The following 8 crystals of four elements are listed with their minimum direct gaps, as calculated in VASP with rSCAN. All crystal structures come from a prior relaxation with HSE06. Mean atomic mass: from the formula, not from the calculations.

| crystal | structure | mean atomic mass (u) | minimum direct gap (eV) |
|---|---|---|---|
| LuYAl2O6 | P4/mmm | 41.4 | 3.8 |
| LaLuAl2O6 | P4/mmm | 46.4 | 4.0 |
| LuAl2BiO6 | P4/mmm | 53.4 | 3.7 |
| SrGe2PbO6 | Fm-3m | 53.6 | 0.8 |
| ZnAl4As4Se | R3m | 55.2 | 2.1 |
| Al2Ag2TeSe3 | C2 | 79.3 | 1.6 |
| Ga2Ag2TeSe3 | C2 | 90.0 | 0.7 |
| In2Ag2TeSe3 | C2 | 101.2 | 0.4 |

- The minimum direct gap of LaLuAl2O6, 4.0 eV, is the largest in the table. That of In2Ag2TeSe3, 0.4 eV, is the smallest.
- In most cases, the larger the minimum direct gap, the lower the mean atomic mass.
- One exception: LaLuAl2O6, with minimum direct gap 4.0 eV, has a mean atomic mass of 46.4 u, while LuYAl2O6, with minimum direct gap 3.8 eV, has 41.4 u. So LaLuAl2O6 has the larger minimum direct gap but its mean atomic mass is higher.
- Of the crystals listed, 3 contain lutetium. Their mean minimum direct gap is 3.8 eV, against 1.1 eV for the others.

Whether each crystal can be synthesized is not established by these calculations, and some are known only on paper.